Values of elastic constant C13, longitudinal speed of sound, elastic constant C33 and volume per atom for 12 crystals of three elements. They were calculated in the unnamed code with PBEsol.

| crystal | C13 (GPa) | longitudinal speed of sound (km/s) | C33 (GPa) | volume per atom (Å³) |
|---|---|---|---|---|
| LiInSe2 (I4_1/amd) | 21 | 3.91 | 68.0 | 21.46 |
| GaIn6As7 (R3) | 33 | 4.12 | 106.5 | 27.34 |
| AlCuPt2 (I4/mmm) | 190 | 4.75 | 267.7 | 13.62 |
| TiIn3C3 (P6_3/mmc) | 71 | 4.83 | 100.1 | 15.00 |
| Al4CuMo (I4/mmm) | 59 | 6.96 | 284.7 | 17.34 |
| ScGa3C3 (P6_3/mmc) | 65 | 7.60 | 269.4 | 11.91 |
| Sc2HfN3 (P-3m1) | 117 | 7.86 | 457.7 | 11.21 |
| MoSiC2 (R3m) | 122 | 8.14 | 435.2 | 11.47 |
| NbSi3C4 (P3m1) | 85 | 9.15 | 484.6 | 11.22 |
| VMoN2 (P-6m2) | 185 | 9.34 | 863.7 | 9.14 |
| Sc2AlN3 (I4/mmm) | 130 | 10.17 | 407.8 | 10.34 |
| Si4GeC5 (P3m1) | 59 | 10.87 | 523.0 | 10.64 |

- There is a tendency here. Crystals with a larger volume per atom usually have a lower longitudinal speed of sound.
- Compare Al4CuMo with AlCuPt2. Al4CuMo has the larger volume per atom (17.34 Å³ against 13.62 Å³), but its longitudinal speed of sound is higher (6.96 km/s against 4.75 km/s).
- For longitudinal speed of sound, the top value is 10.87 km/s, for Si4GeC5. The bottom value is 3.91 km/s, for LiInSe2.